**Maximum atomic spin moments of crystals that contain oxygen**

The following table gathers 19 crystals that contain oxygen, together with their maximum atomic spin moments as calculated at the HSE06 level in the unnamed code. Before these calculations, all structures were relaxed with a different method, PBE. Keep in mind that the mean atomic mass needs no calculation at all: the formula alone determines it.

| crystal | max. spin moment of an atom (μB) | mean atomic mass (u) |
|---|---|---|
| AlCuSb4O12 (P2/m) | 0.095 | 43 |
| VMoO5 (Amm2) | 0.689 | 32 |
| AlInCu2O4 (P3m1) | 0.778 | 42 |
| TiVO4 (Pc) | 0.786 | 27 |
| TiVO4 (Cmmm) | 0.793 | 27 |
| TiVO4 (Imm2) | 0.814 | 27 |
| VO2 (I4/mmm) | 0.820 | 28 |
| VO2 (P4_2/mnm) | 0.838 | 28 |
| TiNbV2O8 (C2/m) | 1.208 | 31 |
| VInO3 (R32) | 1.570 | 43 |
| Sr2NiTeO6 (P4/mcc) | 1.708 | 46 |
| CdCo3O4 (P3m1) | 2.518 | 44 |
| MnCoO3 (R-3) | 2.603 | 32 |
| CsNdO2 (I4_1/amd) | 2.875 | 77 |
| Ba2FeMoO6 (Fm-3m) | 3.920 | 52 |
| Mn2FeO3 (P-3m1) | 4.237 | 36 |
| GdScO3 (Pnma) | 6.867 | 50 |
| Gd4LuSc3O12 (P-1) | 6.867 | 57 |
| GdGaO3 (R3c) | 6.874 | 55 |

The maximum atomic spin moment is largest for GdGaO3, at 6.874 μB, and smallest for AlCuSb4O12, at 0.095 μB. There is a general tendency in the table for the mean atomic mass to increase as the maximum atomic spin moment increases. You can see an exception in VO2 (P4_2/mnm) and AlCuSb4O12: VO2 (P4_2/mnm) has the larger maximum atomic spin moment of the two, 0.838 μB compared with 0.095 μB, and still its mean atomic mass (28 u) is lower than that of AlCuSb4O12 (43 u). Grouping the crystals gives the following means for the maximum atomic spin moment: 6.869 μB for the 3 that contain gadolinium, and 1.641 μB for the remainder.

These results do not establish that every crystal listed can be made, and some of them exist only on paper.